### Calculated outward shift of the neighbours and maximum shift of a host atom of point defects in crystals that contain silicon

The table below lists the outward shift of the neighbours and maximum shift of a host atom of 12 point defects in crystals that contain silicon, all calculated with GFN1-xTB in tblite.

```
crystal,crystal structure,defect,mean outward shift of neighbours (Å),max. shift of a host atom (Å)
SiGe11,Cm,"Si-on-Ge antisite (site 11 of 11), cell of 24 atoms",0.0,0.03
Si4Ge5Sn,Imm2,"Si-on-Ge antisite (site 2 of 5), cell of 30 atoms",0.0,0.03
Si3Ge3Sn2,Cm,"Ge-on-Si antisite (next to 3 Ge and 1 Sn), cell of 32 atoms",0.0,0.05
SiGeSn,P3m1,"Ge-on-Si antisite (next to 3 Ge and 1 Sn), cell of 24 atoms",0.0,0.06
Si2Ge3Sn,P3m1,"Ge-on-Si antisite (site 1 of 2), cell of 24 atoms",0.0,0.06
Si3Ge7,R3m,"Si vacancy (site 2 of 3), cell of 29 atoms",-0.1,0.17
SiGe4Sn3,P-43m,"Si-on-Sn antisite, cell of 32 atoms",-0.2,0.19
Si5Ge4Sn,Imm2,"Si-on-Sn antisite, cell of 50 atoms",-0.2,0.19
TaSi4C5,P3m1,"C-on-Si antisite (site 3 of 4), cell of 40 atoms",-0.3,0.29
SiGe,R3m,"Ge vacancy (next to 1 Ge and 3 Si), +0.5% biaxial strain in the (0001) plane, cell of 31 atoms",-0.4,0.57
Si2Ge,C2/m,"Si vacancy (next to 2 Ge and 2 Si), −3% biaxial strain in the (001) plane, cell of 35 atoms",-0.3,0.72
Si3Ge5C4,Pm,"C vacancy (site 4 of 4), cell of 23 atoms",-0.2,1.22
```

As a rule, though not without exceptions, the crystals whose maximum shift of a host atom is larger have a smaller outward shift of the neighbours. One exception is worth pointing out: the C vacancy in Si3Ge5C4 has a larger maximum shift of a host atom than the C-on-Si antisite in TaSi4C5 (1.22 Å against 0.29 Å), but its outward shift of the neighbours is larger, −0.2 Å compared with −0.3 Å.